## Calculated band gap and effective electron mass of crystals that contain zinc

Calculated values of band gap and effective electron mass for 8 crystals that contain zinc are collected in the table. The calculations used rev-vdW-DF2 in Quantum ESPRESSO. Mean atomic masses are taken from the formula and are not results of the calculations.

```json
[
  {"crystal": "ZnSn7Se8", "structure": "Cm", "mean atomic mass (u)": 96, "band gap (eV)": 0.3, "electron mass (mₑ)": 0.78},
  {"crystal": "Zn2Ge3Sn3O8", "structure": "P4mm", "mean atomic mass (u)": 52, "band gap (eV)": 1.0, "electron mass (mₑ)": 0.67},
  {"crystal": "ZnSn3O4", "structure": "R3m", "mean atomic mass (u)": 61, "band gap (eV)": 1.2, "electron mass (mₑ)": 0.63},
  {"crystal": "ZnCd2F6", "structure": "Immm", "mean atomic mass (u)": 45, "band gap (eV)": 2.8, "electron mass (mₑ)": 0.37},
  {"crystal": "ZnSnO2", "structure": "Cm", "mean atomic mass (u)": 54, "band gap (eV)": 1.7, "electron mass (mₑ)": 0.63},
  {"crystal": "ZnSn3O4", "structure": "P4mm", "mean atomic mass (u)": 61, "band gap (eV)": 1.2, "electron mass (mₑ)": 0.57},
  {"crystal": "Mg2ZnSn3O6", "structure": "Pm", "mean atomic mass (u)": 47, "band gap (eV)": 1.4, "electron mass (mₑ)": 0.56},
  {"crystal": "Mg2ZnGe3O6", "structure": "Pm", "mean atomic mass (u)": 36, "band gap (eV)": 1.2, "electron mass (mₑ)": 0.59}
]
```

ZnCd2F6 shows the largest band gap here (2.8 eV), ZnSn7Se8 the smallest (0.3 eV). As a rule, a larger effective electron mass goes with a smaller band gap in this table. Compare ZnSnO2 with ZnSn3O4 (P4mm): ZnSnO2 has the larger effective electron mass, 0.63 mₑ against 0.57 mₑ, and still its band gap (1.7 eV) is larger than that of ZnSn3O4 (P4mm) (1.2 eV).